Computed distance to the site's neighbours and substitution energy of arsenic-doped crystals

The table below lists the distance to the site's neighbours and substitution energy of 7 arsenic-doped crystals, calculated with SevenNet-0+D3(BJ) in SevenNet.

\begin{tabular}{lrrrr}
\hline
crystal & crystal structure & defect & mean distance to neighbours (Å) & substitution energy (eV) \\
\hline
Y2O3 & P-3m1 & As-doped, +1\% biaxial strain in the (0001) plane, cell of 30 atoms & 2.753 & 6.00 \\
Mg6ZnCdO8 & P4/mmm & As-doped, cell of 32 atoms & 2.655 & 7.20 \\
SnS2 & CdI2 type & As-doped, cell of 27 atoms & 2.675 & 1.14 \\
GaIn3Te2Se2 & P3m1 & As-doped, cell of 32 atoms & 2.521 & 0.80 \\
MoTeSe & P-6m2 & As-doped, cell of 24 atoms & 2.550 & 0.81 \\
MnBi2Te2Se2 & Cm & As-doped, cell of 28 atoms & 2.850 & 0.91 \\
GaInTeSe & P3m1 & As-doped, cell of 32 atoms & 2.446 & 0.56 \\
\hline
\end{tabular}

The distance to the site's neighbours and the substitution energy move largely in step, and a higher substitution energy is found mostly among the crystals whose distance to the site's neighbours is larger. Compare As-doped MnBi2Te2Se2 with As-doped Mg6ZnCdO8. The former has the larger distance to the site's neighbours, 2.850 Å against 2.655 Å, but its substitution energy is lower, 0.91 eV against 7.20 eV. Of the crystals in the table, As-doped Mg6ZnCdO8 has the highest substitution energy, at 7.20 eV, and As-doped GaInTeSe has the lowest, at 0.56 eV. Taking only the 4 crystals that contain selenium, the substitution energy averages 0.77 eV, whereas the others average 4.78 eV. All defects are treated as neutral, with energies given for atoms exchanged with the pure elements.